I ran PBE calculations in GPAW for 10 crystals of space group P2_1, and the table below gives the band gaps that came out of them. For the structures, I took the ones previously relaxed with PBEsol. The mean atomic mass is listed only for reference, since it follows from the formula rather than from the calculations.

```
crystal	mean atomic mass (u)	band gap (eV)
Pt2Bi3Sb	190	0.000
FePdAs2Se2	78	0.304
CoPdGe2	78	0.000
Al2NiPt	77	0.000
BaSrSn2O4	66	1.684
ZrMoO4	42	0.000
YNbO4	41	2.630
MgZnSi2N4	25	3.726
SiO2	20	5.634
CaLiSiHO4	18	5.096
```

Averaged over the 3 crystals that contain silicon, the band gap is 4.819 eV, compared with 0.660 eV for the rest. The mean atomic mass and the band gap broadly run against each other here, so that a higher mean atomic mass usually comes with a smaller band gap. An example that does not follow the pattern is FePdAs2Se2, whose mean atomic mass of 78 u exceeds the 42 u of ZrMoO4, while the band gap of FePdAs2Se2 (0.304 eV) is larger than that of ZrMoO4 (0.000 eV).